Oxygen vacancies compared by maximum shift of a host atom and outward shift of the neighbours

None of the values in this table are measured. The maximum shift of a host atom and outward shift of the neighbours of these 9 oxygen vacancies come from PBEsol calculations carried out in Quantum ESPRESSO 7.5.

| crystal | crystal structure | defect | max. shift of a host atom (Å) | mean outward shift of neighbours (Å) |
|---|---|---|---|---|
| Zr3HfO8 | Amm2 | O vacancy (site 6 of 6), cell of 23 atoms | 0.1 | -0.05 |
| MnO | R-3m | O vacancy, cell of 27 atoms | 0.1 | -0.11 |
| ZrHf3O8 | Pmm2 | O vacancy (site 2 of 6), cell of 23 atoms | 0.1 | -0.07 |
| MgZn2O3 | P3m1 | O vacancy (site 3 of 6), cell of 35 atoms | 0.2 | -0.14 |
| NbO2 | I4_1/a | O vacancy (site 1 of 2), cell of 23 atoms | 0.2 | -0.05 |
| ZrNbO4 | P-4m2 | O vacancy (4-fold site), −2.4% biaxial strain in the (001) plane, cell of 23 atoms | 0.4 | -0.40 |
| Ti3WO8 | Cmmm | O vacancy (site 3 of 3), cell of 23 atoms | 0.4 | -0.10 |
| HfWO5 | Pm | O vacancy (site 5 of 5), cell of 27 atoms | 0.5 | 0.36 |
| Ga2CdO4 | spinel | O vacancy, cell of 27 atoms | 0.6 | -0.10 |

If we sort the table by outward shift of the neighbours, the O vacancy in HfWO5 comes out on top with 0.36 Å and the O vacancy in ZrNbO4 at the bottom with -0.40 Å. Sorting the table by outward shift of the neighbours does not put the maximum shift of a host atom in any recognisable order.